Values of maximum zone-centre phonon frequency without LO shift, minimum direct gap and minimum optical phonon frequency for 9 crystals that contain oxygen are given below. They were calculated with the unnamed code at the RPBE level.

\begin{tabular}{lrrrr}
\hline
crystal & structure & max. phonon at Γ, no LO shift (cm⁻¹) & minimum direct gap (eV) & min. optical phonon at Γ (cm⁻¹) \\
\hline
Li8Te3O & Pm-3m & 464.60 & 1.77 & -154.8 \\
BaCaHfTiO6 & F-43m & 782.17 & 2.48 & -145.9 \\
Li8Se3O & Pm-3m & 514.86 & 2.53 & -140.4 \\
BaHfTiSnO6 & F-43m & 758.11 & 2.50 & -137.2 \\
CaSO4 & F-43m & 1055.92 & 4.77 & -37.7 \\
ZrO2 & Pca2\_1 & 688.71 & 4.05 & 111.2 \\
ZrO2 & I4\_1/amd & 573.68 & 4.10 & 130.9 \\
BaTiO3 & R3m & 567.40 & 3.40 & 136.6 \\
LiAlO2 & R-3m & 694.95 & 6.07 & 218.7 \\
\hline
\end{tabular}

A larger minimum direct gap tends to go with a higher minimum optical phonon frequency. This is a tendency, not a strict rule. An exception: CaSO4 has a larger minimum direct gap than BaTiO3 (4.77 eV against 3.40 eV), yet its minimum optical phonon frequency of −37.7 cm⁻¹ is lower than the 136.6 cm⁻¹ of BaTiO3. For LiAlO2 the minimum direct gap is 6.07 eV, the largest value here. For Li8Te3O it is 1.77 eV, the smallest value. Imaginary phonon frequencies are given as negative numbers in this table. Where one appears, the structure is not stable in this form.